## Table of volume per atom and minimum direct gap for crystals that contain scandium

Calculated volume per atom and minimum direct gap (method WC, code SIESTA 5.4.2) are tabulated for 11 crystals that contain scandium. The column for mean atomic mass is derived from the formula alone.

| crystal | structure | mean atomic mass (u) | volume per atom (Å³) | minimum direct gap (eV) |
|---|---|---|---|---|
| Sr2ScNbO6 | I4/m | 40.9 | 13.0 | 2.99 |
| ScInO3 | P6_3/mmc | 41.6 | 12.9 | 2.17 |
| Sc2SeS2 | I-4m2 | 46.6 | 23.7 | 0.52 |
| ScTaPb2O6 | P4/mmm | 73.6 | 13.3 | 1.89 |
| Sc3InN4 | R-3m | 38.2 | 11.6 | 1.64 |
| ScGaCu2O4 | P-3m1 | 38.2 | 11.8 | 1.50 |
| ScN | zinc blende | 29.5 | 14.3 | 2.36 |
| YScO3 | P3m1 | 36.4 | 12.1 | 4.00 |
| Sc2AlN3 | C2/m | 26.5 | 10.4 | 0.37 |
| Ba2ScTaO6 | Fm-3m | 59.7 | 13.8 | 3.00 |
| Sc2AlGaO6 | Cm | 28.3 | 11.0 | 3.79 |

Across the table, mean atomic mass and volume per atom largely rise together. Compare ScInO3 and ScN: mean atomic mass 41.6 u and 29.5 u, volume per atom 12.9 Å³ and 14.3 Å³. Despite the higher mean atomic mass, ScInO3 has the smaller volume per atom.